## Point defects in crystals that contain oxygen: density of states near the Fermi level, distance to the site's neighbours and change in volume per atom

Calculations with PBEsol, run in VASP, provide the density of states near the Fermi level, distance to the site's neighbours and change in volume per atom of the 7 point defects in crystals that contain oxygen in the table below.

```
crystal    crystal structure                      defect  DOS within 0.4 eV of the Fermi level (states/eV per atom)  mean distance to neighbours (Å)  change in volume (%)
RuO2                  rutile                       25% N                                                        0.8                            1.911                 0.399
MgCoO2                  R-3m                      25% Bi                                                        0.3                            2.315                11.446
LiVO2                 P4/mmm  Pd-doped, cell of 32 atoms                                                        0.6                            2.150                 3.811
IrO2                P4_2/mnm  Fe-doped, cell of 24 atoms                                                        0.5                            1.911                −2.165
VO2                 P4_2/mnm  Ru-doped, cell of 24 atoms                                                        0.5                            1.984                 0.659
Ba2CaOsO6              Fm-3m  Sr-doped, cell of 40 atoms                                                        0.4                            2.915                −0.529
Ti2O3                   R-3c                    6.25% Sn                                                        0.5                            2.294                 2.419
```

When we move to crystals whose distance to the site's neighbours is larger, the density of states near the Fermi level mostly becomes lower. The tendency does not hold for Pd-doped LiVO2 and Fe-doped IrO2. Although Pd-doped LiVO2 has a larger distance to the site's neighbours (2.150 Å against 1.911 Å), its density of states near the Fermi level is higher than that of Fe-doped IrO2 (0.6 states/eV per atom against 0.5 states/eV per atom).